All the values in the table below come from calculations, not measurements: r2SCAN in the unnamed code was used to work out the formation energy and static permittivity of 8 crystals that contain oxygen.

```
crystal	formation energy (eV/atom)	static relative permittivity
Cs2O (R-3m)	-1.12	11.21
Si3GeN4O2 (P1)	-1.54	6.20
Cs3NbO8 (I-42m)	-1.54	8.18
MgZnO2 (C2/m)	-2.26	15.53
Mg2SiGeO6 (C2/m)	-2.51	16.57
La2YCu3O6 (C2/m)	-2.52	11.83
SrMg2O3 (Immm)	-2.90	14.13
ThO2 (rutile)	-3.97	17.54
```

The highest static permittivity in this table is that of ThO2, 17.54, while the lowest is that of Si3GeN4O2, 6.20. The static permittivity and the formation energy tend to move in opposite directions in this table, although not without exception. Not every pair follows this. The formation energy of MgZnO2 (−2.26 eV/atom) is higher than that of La2YCu3O6 (−2.52 eV/atom), even though MgZnO2 has a higher static permittivity, 15.53 against 11.83. Among the crystals in the table, 3 contain magnesium. Their mean static permittivity is 15.41, whereas the mean for the others is 10.99. A calculation like this says nothing about whether all of these crystals can be made. Some exist only on paper.